### Band gaps of crystals of space group R3m

The table holds 10 crystals of space group R3m. It lists their band gaps. VASP 6.6.1 was used to compute these with LDA. Before these calculations, the structures had been relaxed with PBE. The mean atomic mass does not come from the calculations. The formula fixes it.

```
crystal      band gap (eV)  mean atomic mass (u)
CdPbSeS               1.04                 107.7
In4AsP2N              0.00                  76.3
TaVSiC                0.00                  68.0
TiTaSiC               0.00                  67.2
Al3Ga2SbAs4           0.00                  64.2
Al3GaInAs5            0.18                  64.0
AlBAs2                0.46                  46.9
Al4AsP2N              0.00                  32.4
Si4SnC5               0.99                  29.1
B2PN                  0.25                  16.7
```

No clear link between the mean atomic mass and the band gap appears in this table.